**Crystals with the rock-salt structure and their calculated net spin moment per atom, density of states near the Fermi level and Fermi velocity**

Listed here are 7 crystals with the rock-salt structure with their net spin moment per atom, density of states near the Fermi level and Fermi velocity, calculated at the LDA (VWN) level using FLEUR MaX-R8.1. The structures used here had previously been relaxed with PBEsol. The mean atomic mass is fixed by the formula of each crystal and is therefore not a calculated result.

```
crystal  net moment per atom (μB)  DOS within 0.2 eV of the Fermi level (states/eV per atom)  mean Fermi velocity (×10⁵ m/s)  mean atomic mass (u)
DyAs                        2.454                                                        7.5                           0.246                   119
TbTe                        2.780                                                        7.7                           0.449                   143
CoO                         1.283                                                        2.0                           1.542                    37
FeS                         1.246                                                        1.5                           2.962                    44
CrN                         0.744                                                        1.0                           3.045                    33
NiO                         0.000                                                        0.9                           4.177                    37
MnS                         1.996                                                        0.7                           5.472                    43
```

At 2.780 μB, the net spin moment per atom of TbTe is the largest in the set. The smallest net spin moment per atom belongs to NiO, with 0.000 μB. Crystals with a higher mean atomic mass mostly have a larger net spin moment per atom as well. The tendency does not hold for FeS and CoO. The mean atomic mass is 44 u for FeS and 37 u for CoO, so it is higher for FeS, whereas the net spin moment per atom of FeS (1.246 μB) is smaller than that of CoO (1.283 μB).